Table of mean nearest-neighbour distance and density of states near the Fermi level for films that contain nickel

This table gives mean nearest-neighbour distance and density of states near the Fermi level for 10 films that contain nickel. None of these values are measured. They come from r2SCAN calculations carried out in the unnamed plane-wave code.

```
crystal,crystal structure,film,mean nearest-neighbour distance (Å),DOS within 0.2 eV of the Fermi level (states/eV per atom)
CoNi2RuSi2Ge2(001),–,"9 Å, Ru at the surface",2.35,0.373
GaNiPdAs(100),Pmn2_1,3.5 Å,2.30,0.422
VNi4Si2Ge(100),–,"9 Å, V at the surface",2.32,0.437
Al2InNi3Cu3(110),–,"12 Å, In at the surface",2.43,0.447
AlNi(110),CsCl type,8.1 Å,2.43,0.474
AlNiCu2(110),F-43m,6.0 Å,2.43,0.475
Al2Ni3Cu3Sn(110),–,"12 Å, Sn at the surface",2.44,0.480
Ni2Ir7Ru5Si14(110),–,"15 Å, Ni at the surface",2.44,0.488
Al4Ni5Cu(110),P4/mmm,4.1 Å,2.41,0.589
InNi3(0001),P6_3/mmc,8.3 Å,2.50,0.772
```

Crystals with a higher density of states near the Fermi level mostly have a larger mean nearest-neighbour distance as well, though this is a tendency and not a strict rule. Compare Al4Ni5Cu(110) with Al2InNi3Cu3(110). Although Al4Ni5Cu(110) has the higher density of states near the Fermi level (0.589 states/eV per atom versus 0.447 states/eV per atom), its mean nearest-neighbour distance of 2.41 Å is smaller than the 2.43 Å of Al2InNi3Cu3(110). Of all the crystals listed, InNi3(0001) has the highest density of states near the Fermi level, at 0.772 states/eV per atom. The lowest value belongs to CoNi2RuSi2Ge2(001), at 0.373 states/eV per atom.